Calculations with HSE06 in the unnamed plane-wave code yield the maximum zone-centre phonon frequency without LO shift and density of 14 crystals that contain tungsten, which the table collects. The mean atomic mass requires no calculation of the crystal. It follows from the formula alone.

```
crystal           max. phonon at Γ, no LO shift (cm⁻¹)  density (g/cm³)  mean atomic mass (u)
WO3 (P6/mmm)                                   1011.16            6.518                    58
AlWO4 (C2/m)                                    908.90            7.730                    46
InWO4 (Cmmm)                                    840.68            8.406                    60
WMoS6 (P4/n)                                    587.54            3.666                    59
AlWS4 (C2/m)                                    477.87            4.951                    57
WMoSe6 (P4/n)                                   405.21            5.026                    94
AlWSe4 (C2/m)                                   340.32            6.794                    88
AlRu3W2 (P4/mmm)                                339.97           13.721                   116
WAs2 (C2/m)                                     320.27           11.071                   111
Ti2TaW5 (I4/mmm)                                296.79           15.498                   149
WMo3 (Immm)                                     280.47           12.620                   118
NbWMo2 (F-43m)                                  257.65           12.155                   117
WMo3 (Fm-3m)                                    238.09           12.619                   118
Ta2IrW (Heusler)                                194.73           18.788                   184
```

Crystals with a higher maximum zone-centre phonon frequency without LO shift tend to have a lower mean atomic mass, though not without exception. The tendency does not hold for InWO4 and AlWS4. Although InWO4 has a higher maximum zone-centre phonon frequency without LO shift (840.68 cm⁻¹, compared with 477.87 cm⁻¹), its mean atomic mass is higher: 60 u against 57 u. The series AlWO4 908.90 cm⁻¹, AlWS4 477.87 cm⁻¹, AlWSe4 340.32 cm⁻¹ replaces one element by the next one down its group, and each replacement lowers the maximum zone-centre phonon frequency without LO shift. A mean maximum zone-centre phonon frequency without LO shift of 920.25 cm⁻¹ is found for the 3 crystals that contain oxygen, compared with 339.90 cm⁻¹ for the rest.